## Data set on films with (010) faces, with minimum direct gap and surface energy

Listed are 11 films with (010) faces with their minimum direct gap and surface energy, as calculated in GPAW with local orbitals with PBE.

| crystal | crystal structure | film | minimum direct gap (eV) | surface energy (J/m²) |
|---|---|---|---|---|
| TlAgSe(010) | Pnma | 4.7 Å | 0.9 | 0.229 |
| SnPbTeS(010) | Cm | 4.4 Å | 1.4 | 0.202 |
| TiO2(010) | Pnma | 5.7 Å | 3.3 | 0.249 |
| Y2Cl3(010) | C2/m | 3.8 Å | 0.2 | 0.579 |
| Nb2Se3(010) | P2_1/m | 5.2 Å | 0.3 | 0.732 |
| ZrHfO4(010) | Pmmn | 5.4 Å | 2.4 | 1.812 |
| Ge2N2O(010) | Cmc2_1 | 11.7 Å | 1.8 | 1.430 |
| AlAgSeS(010) | Cc | 12.5 Å | 1.8 | 0.379 |
| TaNbSe3(010) | P2_1/m | 5.2 Å | 0.4 | 0.720 |
| HfTiS4(010) | Pc | 6.2 Å | 1.2 | 0.214 |
| TeO2(010) | P2_12_12_1 | 10.2 Å | 2.9 | 0.426 |

In this set, minimum direct gap and surface energy appeared unrelated. The largest minimum direct gap was found for TiO2(010), at 3.3 eV. The smallest minimum direct gap was that of Y2Cl3(010), at 0.2 eV. Of the crystals listed, 4 contain oxygen. Their mean minimum direct gap was 2.6 eV, that of the others 0.9 eV.